The following table holds the density of states near the Fermi level, formation energy and volume per atom of 10 crystals of space group P6_3/mmc. Each value was obtained from a PBEsol calculation in Quantum ESPRESSO 7.5.

| crystal | DOS within 0.2 eV of the Fermi level (states/eV per atom) | formation energy (eV/atom) | volume per atom (Å³) |
|---|---|---|---|
| Zr2VN | 0.992 | −0.740 | 15.47 |
| Zr3Hf | 0.929 | −0.003 | 22.25 |
| BaHgP | 0.815 | −0.611 | 27.19 |
| Ba3NaN | 0.763 | −0.356 | 41.28 |
| ZrAlNi2 | 0.704 | −0.635 | 14.24 |
| Zr2CrN | 0.613 | −0.683 | 15.15 |
| Ni2Ge | 0.598 | −0.326 | 11.41 |
| Ir2Si | 0.485 | −0.352 | 13.48 |
| MnBeN2 | 0.368 | −0.480 | 7.03 |
| MnSbO3 | 0.133 | −1.329 | 12.81 |

At 0.992 states/eV per atom, the density of states near the Fermi level of Zr2VN is the highest in the table. At the other end stands MnSbO3, with 0.133 states/eV per atom. As a rule, a higher density of states near the Fermi level goes with a larger volume per atom, though the rule need not hold for every pair. One exception is Zr2VN. Its density of states near the Fermi level of 0.992 states/eV per atom exceeds the 0.763 states/eV per atom of Ba3NaN, but its volume per atom (15.47 Å³) is smaller than that of Ba3NaN (41.28 Å³). For the 4 crystals that contain zirconium, the mean density of states near the Fermi level is 0.809 states/eV per atom. It is 0.527 states/eV per atom for all other crystals.